Listed below are 8 films that contain hafnium together with their electron affinity, ionisation energy and surface energy. The values come from PBEsol calculations performed in CP2K 2026.2.

| crystal | crystal structure | film | electron affinity (eV) | ionisation energy (eV) | surface energy (J/m²) |
|---|---|---|---|---|---|
| Ba2HfO4(001) | I4/mmm | 20.0 Å | 0.565 | 3.8 | 0.6 |
| HfSiC2(11-20) | P6_3mc | 8.4 Å | 3.080 | 3.6 | 1.8 |
| HfO2(100) | Pca2_1 | 7.8 Å | 3.342 | 7.3 | 1.7 |
| HfTiCo2Sb2(11-20) | R3m | 8.4 Å | 4.076 | 4.2 | 1.9 |
| HfPtGe(110) | half-Heusler | 10.8 Å | 4.308 | 4.4 | 2.2 |
| HfWN2O2(010) | Pc | 5.0 Å | 5.184 | 7.6 | 0.5 |
| HfSiO4(010) | Cmmm | 9.8 Å | 5.902 | 7.0 | 1.7 |
| HfSnO4(100) | Cmmm | 6.8 Å | 6.189 | 7.7 | 0.9 |

There is a general tendency for the electron affinity to increase along with the ionisation energy, with some departures from it. A case that does not fit is the comparison of HfO2(100) (ionisation energy 7.3 eV, electron affinity 3.342 eV) with HfPtGe(110) (ionisation energy 4.4 eV, electron affinity 4.308 eV), where the higher ionisation energy is accompanied by a smaller electron affinity. The electron affinity is largest for HfSnO4(100) and smallest for Ba2HfO4(001), with values of 6.189 eV and 0.565 eV respectively.